The table below lists the density of states near the Fermi level and substitution energy of 8 silver-doped crystals, all calculated with LDA in VASP.

\begin{tabular}{lrrrr}
\hline
crystal & crystal structure & defect & DOS within 0.4 eV of the Fermi level (states/eV per atom) & substitution energy (eV) \\
\hline
BaMg14Ga & Amm2 & Ag-doped, cell of 32 atoms & 0.454 & -0.28 \\
Na2Au & I4/mcm & Ag-doped, cell of 24 atoms & 0.284 & 0.43 \\
AlCu & C2/m & Ag-doped, cell of 30 atoms & 0.184 & 0.57 \\
MnFeNiPt & P4mm & Ag-doped, cell of 32 atoms & 1.059 & 0.64 \\
Co3Pd & Pmm2 & Ag-doped, cell of 32 atoms & 1.001 & 1.04 \\
LiHg3 & P6\_3/mmc & Ag-doped, cell of 24 atoms & 0.265 & 1.28 \\
TiCoNiSi6 & I4mm & Ag-doped, cell of 36 atoms & 0.304 & 2.97 \\
HfTiC2 & R-3m & Ag-doped, cell of 28 atoms & 0.223 & 7.01 \\
\hline
\end{tabular}

Of all the entries, Ag-doped HfTiC2 reaches the highest substitution energy and Ag-doped BaMg14Ga the lowest substitution energy, at 7.01 eV and −0.28 eV respectively. As far as this table shows, the substitution energy cannot be told from the density of states near the Fermi level.